### Maximum atomic spin moment and maximum gap near the Fermi level for point defects in crystals that contain oxygen

The table below lists the maximum atomic spin moment and maximum gap near the Fermi level of 9 point defects in crystals that contain oxygen. All values were calculated with PBEsol in FLEUR. Before these calculations, the crystal structures had been relaxed with a different method, r2SCAN.

```
crystal	crystal structure	defect	max. spin moment of an atom (μB)	max. gap near the Fermi level (eV)
In2CdO4	spinel	Cd vacancy, cell of 27 atoms	0.408	0.9
K2O	antifluorite	N-doped, cell of 24 atoms	0.843	1.0
LaOF	R-3m	Cu interstitial, cell of 25 atoms	0.325	1.8
ZnGa2O4	spinel	Ga vacancy, cell of 27 atoms	0.366	2.0
YAlO3	R32	16.7% N	0.524	2.7
Y2O3	P-3m1	11.1% N	0.687	2.8
Sr2ZrSnO6	I4/m	16.7% N	0.545	2.9
SrO	rock salt	Sr vacancy, cell of 31 atoms	0.238	3.4
Li2O	R-3m	12.5% N, +2% biaxial strain in the (111) plane	0.616	3.6
```

For this set of crystals, there is no clear link between the maximum atomic spin moment and the maximum gap near the Fermi level.